## Table of density, formation energy and volume per atom for crystals of space group Cm

The table lists the density, formation energy and volume per atom of 15 crystals of space group Cm, all calculated with rev-vdW-DF2 in VASP.

| crystal | density (g/cm³) | formation energy (eV/atom) | volume per atom (Å³) |
|---|---|---|---|
| Sn2Te3S | 6.151 | -0.1676 | 29.3 |
| NbWTe4 | 8.435 | -0.2419 | 25.8 |
| GaSb3Te2Se3S | 5.801 | -0.2477 | 27.5 |
| In4Sb4Se3S | 5.157 | -0.3002 | 32.6 |
| MoSn2Se3S3 | 5.210 | -0.4221 | 23.6 |
| MnNi2SnS6 | 4.727 | -0.4352 | 17.0 |
| Mo4Te5SeS2 | 7.053 | -0.4677 | 22.9 |
| Co3BrCl5 | 3.872 | -0.6479 | 20.7 |
| CrFeBr4 | 4.734 | -0.7107 | 25.0 |
| ZrSn3S8 | 4.220 | -0.7776 | 23.1 |
| Mo4Se5S3 | 6.189 | -0.8139 | 19.6 |
| HfPtSe2S2 | 7.576 | -0.9156 | 21.8 |
| ZnSn3O4 | 6.069 | -1.2796 | 16.6 |
| CdSn7O8 | 6.402 | -1.2831 | 17.4 |
| BaSn3O4 | 6.262 | -1.6615 | 18.5 |

Where the formation energy is higher, the volume per atom tends to be larger too. The tendency fails for MnNi2SnS6 against HfPtSe2S2: the formation energy of MnNi2SnS6 is higher (-0.4352 eV/atom versus -0.9156 eV/atom), and still its volume per atom is smaller (17.0 Å³ versus 21.8 Å³). The 3 crystals that contain oxygen have a mean volume per atom of 17.5 Å³, while the others average 24.1 Å³. The volume per atom ranges from 16.6 Å³ for ZnSn3O4 to 32.6 Å³ for In4Sb4Se3S.